The table below gives the ionisation energy, electron affinity and band gap of 7 films that contain indium. All values were calculated with optB86b-vdW in VASP. All structures come from a preceding relaxation carried out with r2SCAN.

| crystal | crystal structure | film | ionisation energy (eV) | electron affinity (eV) | band gap (eV) |
|---|---|---|---|---|---|
| In3SbAsP(010) | Cm | 4.4 Å | 5.17 | 3.7 | 1.4 |
| InAs(110) | zinc blende | 8.6 Å | 5.02 | 4.2 | 0.8 |
| InAgSe2(110) | I-42d | 13.1 Å | 5.69 | 4.9 | 0.8 |
| AlInP2(100) | P-4m2 | 10.0 Å | 5.43 | 4.5 | 1.0 |
| InB3Sb2P2(11-20) | R3m | 9.3 Å | 4.90 | 4.5 | 0.4 |
| TaInO4(001) | P2/c | 10.3 Å | 6.90 | 4.1 | 2.8 |
| InBP2(11-20) | R3m | 3.6 Å | 5.47 | 4.3 | 1.2 |

In most cases, the crystals with a larger band gap are those with a smaller electron affinity. The tendency does not hold for InAgSe2(110) and InB3Sb2P2(11-20). With 0.8 eV against 0.4 eV, InAgSe2(110) has the larger band gap, but with 4.9 eV against 4.5 eV, its electron affinity is larger. The band gap ranges from 0.4 eV for InB3Sb2P2(11-20) to 2.8 eV for TaInO4(001).